This table contains calculated maximum atomic spin moment and gap between filled and empty levels for 7 point defects in crystals that contain oxygen. Method: PBE0. Program: Quantum ESPRESSO 7.5. The calculations used structures previously relaxed with r2SCAN.

<table>
<tr><th>crystal</th><th>crystal structure</th><th>defect</th><th>max. spin moment of an atom (μB)</th><th>gap between filled and empty levels (eV)</th></tr>
<tr><td>Ta3NbO10</td><td>Cm</td><td>10% N</td><td>0.61</td><td>3.38</td></tr>
<tr><td>SrWO4</td><td>I4_1/a</td><td>12.5% N</td><td>0.57</td><td>2.88</td></tr>
<tr><td>NbVMoO8</td><td>Cm</td><td>6.25% F</td><td>0.67</td><td>2.76</td></tr>
<tr><td>ScTaO4</td><td>Pc</td><td>12.5% N</td><td>0.65</td><td>2.70</td></tr>
<tr><td>Li2Ti6O13</td><td>C2/m</td><td>7.69% N</td><td>0.62</td><td>2.39</td></tr>
<tr><td>Na4FeO4</td><td>P-1</td><td>12.5% Mg</td><td>3.62</td><td>2.36</td></tr>
<tr><td>Al2CO</td><td>P-6m2</td><td>P-doped, cell of 32 atoms</td><td>0.03</td><td>1.35</td></tr>
</table>

Sorting the entries by maximum atomic spin moment does not bring the gap between filled and empty levels into any clear order. Of all entries, Na4FeO4 with 12.5% Mg has the largest maximum atomic spin moment, 3.62 μB, and P-doped Al2CO the smallest maximum atomic spin moment, 0.03 μB. For Ta3NbO10 with 10% N and Li2Ti6O13 with 7.69% N, the maximum atomic spin moment is 0.61 μB and 0.62 μB respectively, nearly the same, whereas the gap between filled and empty levels is 3.38 eV and 2.39 eV.